**Calculated band gaps of crystals of space group P4/nmm**

For 8 crystals of space group P4/nmm, the band gaps have been calculated with TPSS, using Quantum ESPRESSO. The results are collected in the table below. Prior to these calculations, the crystal structures had been relaxed with r2SCAN. The mean atomic mass is given by the composition and is therefore independent of the calculations reported here.

```
crystal	band gap (eV)	mean atomic mass (u)
ZrAg	0.000	99.55
WO3	0.688	57.96
MgHF	1.951	14.77
TiAg	0.000	77.87
SrHF	3.429	35.88
HgHF	0.000	73.53
KLaTiO4	2.714	41.41
MoO3	0.000	35.99
```

On the whole, band gap and mean atomic mass move in opposite directions across the table, although individual crystals depart from this. The comparison of WO3 with MoO3 runs against this tendency. Although the band gap of WO3 is larger, at 0.688 eV compared with 0.000 eV, its mean atomic mass of 57.96 u is higher than the 35.99 u of MoO3.